Formation energy and mean nearest-neighbour distance for a set of crystals that contain tungsten

The table lists the formation energy and mean nearest-neighbour distance of 12 crystals that contain tungsten, calculated with PBEsol in VASP. Unlike the other columns, the mean atomic mass comes from the formula, not from the calculations.

<table>
<tr><th>crystal</th><th>formation energy (eV/atom)</th><th>mean atomic mass (u)</th><th>mean nearest-neighbour distance (Å)</th></tr>
<tr><td>TiWO4 (P2_1/c)</td><td>-2.515</td><td>49.3</td><td>1.97</td></tr>
<tr><td>WSnO4 (Cmmm)</td><td>-1.729</td><td>61.1</td><td>2.01</td></tr>
<tr><td>Nb6WP5C2 (P3m1)</td><td>-0.726</td><td>65.7</td><td>2.40</td></tr>
<tr><td>TiWCN (P4/mmm)</td><td>-0.703</td><td>64.4</td><td>2.13</td></tr>
<tr><td>NbW3CN3 (P3m1)</td><td>-0.501</td><td>87.3</td><td>2.18</td></tr>
<tr><td>TaWN2 (P4/mmm)</td><td>-0.497</td><td>98.2</td><td>2.16</td></tr>
<tr><td>W5MoN6 (P-6m2)</td><td>-0.344</td><td>91.6</td><td>2.17</td></tr>
<tr><td>Zn3WN4 (Pmc2_1)</td><td>-0.191</td><td>54.5</td><td>1.88</td></tr>
<tr><td>TaReW (Amm2)</td><td>-0.141</td><td>183.7</td><td>2.73</td></tr>
<tr><td>Al3W (I4/mmm)</td><td>-0.100</td><td>66.2</td><td>2.70</td></tr>
<tr><td>ReWTeSe9 (P3m1)</td><td>0.145</td><td>100.7</td><td>2.48</td></tr>
<tr><td>Co2CuW (P3m1)</td><td>0.288</td><td>91.3</td><td>2.48</td></tr>
</table>

As a tendency, the mean nearest-neighbour distance is larger where the mean atomic mass is higher. An exception: TaWN2 has a higher mean atomic mass than Al3W (98.2 u against 66.2 u), and still its mean nearest-neighbour distance of 2.16 Å is smaller than that of Al3W, 2.70 Å. The mean nearest-neighbour distance ranges from 1.88 Å for Zn3WN4 to 2.73 Å for TaReW.